Calculated gap between filled and empty levels and outward shift of the neighbours for point defects in crystals that contain zirconium

Calculations with r2SCAN in the unnamed plane-wave code were carried out for 12 point defects in crystals that contain zirconium, and the resulting gap between filled and empty levels and outward shift of the neighbours are collected in the table.

| crystal | crystal structure | defect | gap between filled and empty levels (eV) | mean outward shift of neighbours (Å) |
|---|---|---|---|---|
| ScZrAgS4 | Imma | S vacancy (next to 1 Ag, 1 Sc and 2 Zr), cell of 27 atoms | 0.969 | −0.4 |
| ZrGeTe4 | Cmc2_1 | Ge-on-Zr antisite, cell of 36 atoms | 0.124 | 0.0 |
| ZrHf3O8 | Pmm2 | Hf vacancy (site 2 of 2), cell of 23 atoms | 0.700 | 0.1 |
| ZrHf2Ni4Sb4 | I-42m | Sb-on-Hf antisite, cell of 33 atoms | 0.000 | 0.0 |
| Zr2Sn2SeS7 | Cm | Sn-on-S antisite (site 2 of 5), cell of 24 atoms | 0.000 | 0.1 |
| ZrHfO4 | I-4m2 | Hf-on-Zr antisite, cell of 30 atoms | 4.705 | 0.0 |
| NaLaZr2O6 | Imm2 | La-on-Na antisite, cell of 40 atoms | 0.000 | −0.1 |
| Sr2ZrTiO6 | I4/m | Sr vacancy, cell of 39 atoms | 0.000 | 0.1 |
| ZrHf2N4 | Cmcm | Hf-on-Zr antisite, cell of 42 atoms | 0.255 | 0.0 |
| Zr2HfTiO8 | C222 | Hf-on-Zr antisite, cell of 36 atoms | 3.454 | 0.0 |
| Sr2ZrCu2Se5 | C2/m | Cu vacancy, cell of 29 atoms | 0.000 | 0.0 |
| ZrAg3Bi3S8 | R-3m | Ag-on-Bi antisite, cell of 30 atoms | 0.079 | −0.1 |

The mean gap between filled and empty levels is 1.823 eV for the 5 crystals that contain hafnium and 0.167 eV for all others in the table. In this set of crystals, outward shift of the neighbours and gap between filled and empty levels do not appear to be related in any clear way.